### Calculated density of states near the Fermi level and change in volume per atom for point defects in crystals that contain molybdenum

This table holds density of states near the Fermi level and change in volume per atom for 19 point defects in crystals that contain molybdenum. The values come from PBEsol calculations in VASP.

```
crystal       crystal structure                                                               defect  DOS within 0.4 eV of the Fermi level (states/eV per atom)  change in volume (%)
TiTa3Mo4                   Cmm2                                                             12.5% Hf                                                      0.952                   1.9
NbAl2Ru2WMo2              P-4m2                                                               25% Zn                                                      0.923                  −0.2
Ti4V3MoN4                  Pmm2                                                                25% S                                                      0.806                  10.5
Ta2WMo2                    I4mm                                                               25% Pb                                                      0.766                   3.1
TiMoC                     I-4m2                                                                25% N                                                      0.655                  −1.2
NbMo2                 CdI2 type                     25% Sn, +2.4% biaxial strain in the (0001) plane                                                      0.626                   1.1
Ta2W3Mo                    Cmm2                                                             8.33% Bi                                                      0.624                   1.8
MoSi                      P2_13                                                             12.5% Bi                                                      0.618                   5.3
TiAl4Mo                    Amm2                         25% W, −1% biaxial strain in the (010) plane                                                      0.616                  −0.1
AlNiCuMo                   P4mm                                                               25% Ag                                                      0.576                   3.1
ZrIr2MoSi2               Pmn2_1                                           Pt-doped, cell of 24 atoms                                                      0.545                   0.2
TiMoN2                    P-6m2                                                               25% Sn                                                      0.514                   4.2
TaWMoN3                    P3m1                                            V-doped, cell of 24 atoms                                                      0.452                  −1.3
W4MoN5                    P-6m2                                           Bi-doped, cell of 40 atoms                                                      0.375                  13.0
TiAl6Mo                  P4/mmm  Zr-doped, −1.2% biaxial strain in the (001) plane, cell of 32 atoms                                                      0.339                   0.8
Zr3MoC4                    R-3m                                                                25% B                                                      0.261                   2.1
HfMoN2                    P-6m2                                            C-doped, cell of 36 atoms                                                      0.260                   0.2
MoC                     WC type                                                             5.56% Fe                                                      0.240                  −1.2
W3Mo2Si10                  C2/m                                                               10% Al                                                      0.209                   1.1
```

Knowing the change in volume per atom of a crystal in this table says little about its density of states near the Fermi level. Averaged over the 5 crystals that contain nitrogen, the change in volume per atom is 5.3 %. The remaining crystals average 1.3 %.